Listed here are 8 crystals of space group P3m1 with their Debye temperature and elastic constant C11. The values were calculated with SevenNet-0, using SevenNet.

```json
[
  {"crystal": "Cd2SbBr", "elastic Debye temperature (K)": 112.69, "C11 (GPa)": 44.05},
  {"crystal": "TaNbN2", "elastic Debye temperature (K)": 321.73, "C11 (GPa)": 262.20},
  {"crystal": "Mg6TeSe5", "elastic Debye temperature (K)": 248.71, "C11 (GPa)": 68.43},
  {"crystal": "Cd5HgSe2S4", "elastic Debye temperature (K)": 179.83, "C11 (GPa)": 67.05},
  {"crystal": "GaAlN2", "elastic Debye temperature (K)": 679.38, "C11 (GPa)": 332.94},
  {"crystal": "AlIn2Sb2As", "elastic Debye temperature (K)": 175.17, "C11 (GPa)": 61.20},
  {"crystal": "MnCo9PtRu", "elastic Debye temperature (K)": 333.42, "C11 (GPa)": 301.37},
  {"crystal": "Fe2Co5Cu3", "elastic Debye temperature (K)": 320.40, "C11 (GPa)": 178.70}
]
```

Of the crystals listed, GaAlN2 has the highest elastic constant C11, at 332.94 GPa, and Cd2SbBr the lowest, at 44.05 GPa. The sequence of the crystals is identical whether arranged by elastic constant C11 or by Debye temperature.